This table gives the maximum shift of a host atom and outward shift of the neighbours for 15 point defects in crystals that contain cobalt. The values come from calculations with MACE-MPA-0, done in MACE 0.3.16.

| crystal | crystal structure | defect | max. shift of a host atom (Å) | mean outward shift of neighbours (Å) |
|---|---|---|---|---|
| ZrCoBi | half-Heusler | Zr vacancy, cell of 23 atoms | 0.136 | 0.136 |
| CoSi2 | fluorite | Si-on-Co antisite, cell of 24 atoms | 0.120 | 0.120 |
| Al5Co2Ni3 | Cmmm | Al-on-Ni antisite (site 1 of 2), cell of 40 atoms | 0.139 | 0.114 |
| TiCoPd3Si10 | R3m | Pd-on-Si antisite (site 9 of 10), cell of 45 atoms | 0.517 | 0.076 |
| MnBe2Co | Heusler | Mn-on-Be antisite, cell of 32 atoms | 0.068 | 0.042 |
| CoIrSi2 | P2_1 | Si-on-Co antisite, cell of 32 atoms | 0.260 | 0.041 |
| Sr2Co2O5 | P4/mmm | O vacancy (next to 2 Co), cell of 35 atoms | 0.186 | 0.001 |
| Th2Co17 | R-3m | Co vacancy (site 4 of 4), cell of 37 atoms | 0.110 | -0.006 |
| Al3CoCu2 | P4/mmm | Cu vacancy, cell of 23 atoms | 0.080 | -0.039 |
| Co3IrSi4 | R3 | Si-on-Ir antisite, cell of 32 atoms | 0.236 | -0.039 |
| CoIr | R-3m | Ir vacancy, −1.5% biaxial strain in the (0001) plane, cell of 31 atoms | 0.055 | -0.042 |
| Ti3Al4Co | P3m1 | Co-on-Ti antisite (site 2 of 3), cell of 32 atoms | 0.122 | -0.054 |
| Hf3NbCo8 | R3m | Hf vacancy (next to 12 Co, 1 Hf and 3 Nb), cell of 35 atoms | 0.440 | -0.082 |
| Al7Co | P-6m2 | Al vacancy (site 1 of 4), cell of 31 atoms | 0.135 | -0.107 |
| Co3CuN | Pm-3m | N vacancy, cell of 34 atoms | 0.111 | -0.111 |

- The outward shift of the neighbours is largest for the Zr vacancy in ZrCoBi, with 0.136 Å. It is smallest for the N vacancy in Co3CuN, with -0.111 Å.
- For these crystals, the maximum shift of a host atom and the outward shift of the neighbours appear unrelated.
- The maximum shift of a host atom is almost equal for the Si-on-Co antisite in CoSi2 (0.120 Å) and the Co-on-Ti antisite in Ti3Al4Co (0.122 Å). The outward shift of the neighbours, however, is 0.120 Å for the Si-on-Co antisite in CoSi2 and -0.054 Å for the Co-on-Ti antisite in Ti3Al4Co.